**Crystals of the CsCl type and their calculated elastic constant C12 and density**

The table below lists the elastic constant C12 and density of 12 crystals of the CsCl type. All values were calculated with PBEsol in the unnamed code.

| crystal | C12 (GPa) | density (g/cm³) |
|---|---|---|
| SrCd | 20.3 | 5.28 |
| GaIn | 51.2 | 6.97 |
| ThP | 63.8 | 10.12 |
| MgTi | 69.6 | 3.26 |
| ScCo | 92.9 | 5.95 |
| ScRu | 103.7 | 7.64 |
| ZrRu | 120.1 | 9.46 |
| HfRu | 120.6 | 14.04 |
| TiRu | 126.3 | 8.75 |
| CoGe | 153.9 | 9.12 |
| GaRu | 175.3 | 10.62 |
| AuPd | 181.2 | 15.94 |

The highest density in this set belongs to AuPd (15.94 g/cm³) and the lowest to MgTi (3.26 g/cm³). The elastic constant C12 and the density move mostly in the same direction: a higher elastic constant C12 usually goes with a higher density. The elastic constant C12 of ScRu is higher than that of ThP, 103.7 GPa compared with 63.8 GPa, and still its density is lower: 7.64 g/cm³ for ScRu, 10.12 g/cm³ for ThP. Moving one element down its group gives the series TiRu 8.75 g/cm³, ZrRu 9.46 g/cm³, HfRu 14.04 g/cm³, and the density rises throughout.